## Maximum atomic spin moment and gap between filled and empty levels for a set of point defects in crystals that contain oxygen

We start with a table of 6 point defects in crystals that contain oxygen. Its columns show the maximum atomic spin moment and gap between filled and empty levels, each calculated with SIESTA 5.4.2 at the LDA level. Before these calculations, the crystal structures were relaxed with a different method, r2SCAN.

```
crystal    crystal structure                               defect  max. spin moment of an atom (μB)  gap between filled and empty levels (eV)
ZrHfO4                 I-4m2                                20% Y                              0.13                                      0.00
MgAl4CdO8              F-43m  Mg-on-Al antisite, cell of 28 atoms                              0.15                                      0.00
GaInO3              P6_3/mmc           Hg-doped, cell of 40 atoms                              0.18                                      0.00
BiVO4                 I4_1/a         Bi vacancy, cell of 23 atoms                              0.45                                      0.02
Ga2O3                   R-3c         Ga vacancy, cell of 39 atoms                              0.50                                      0.06
YPO4                I4_1/amd            F-doped, cell of 36 atoms                              0.50                                      0.87
```

There is a tendency here: the larger the gap between filled and empty levels, the larger the maximum atomic spin moment. It does not hold for every pair.